We calculated the minimum direct gaps of 17 crystals of space group P4/mmm with TPSS, using VASP 6.6.1, and collected the results in the table. The structures used here come from an earlier relaxation with r2SCAN, a different method. Mean atomic masses were taken from the formulas, not from the calculations.

| crystal | minimum direct gap (eV) | mean atomic mass (u) |
|---|---|---|
| TiAl2PbO6 | 1.0 | 40.50 |
| ZrAl2PbO6 | 2.8 | 44.84 |
| LaYAl2O6 | 3.6 | 37.78 |
| HfSnO4 | 1.1 | 60.20 |
| SrTi2SnO6 | 1.7 | 39.81 |
| Sr3HfTi2O9 | 2.2 | 45.41 |
| KYZr2O6 | 3.2 | 40.64 |
| ScNbPb2O6 | 1.5 | 64.83 |
| HfAl2PbO6 | 3.1 | 53.56 |
| Sr2ScNbO6 | 0.9 | 40.91 |
| BaSrTi2O6 | 2.1 | 41.67 |
| LaYIn2O6 | 2.3 | 55.35 |
| Ti2SnPbO6 | 1.3 | 51.76 |
| Sr2HfPbO6 | 1.5 | 65.69 |
| Sr2NbInO6 | 1.8 | 47.90 |
| SrCaHf2O6 | 4.2 | 58.07 |
| Ba2ScTaO6 | 1.3 | 59.66 |

There is no clear tendency between mean atomic mass and minimum direct gap among these crystals. The 3 crystals that contain yttrium have a mean minimum direct gap of 3.0 eV, the others one of 1.9 eV.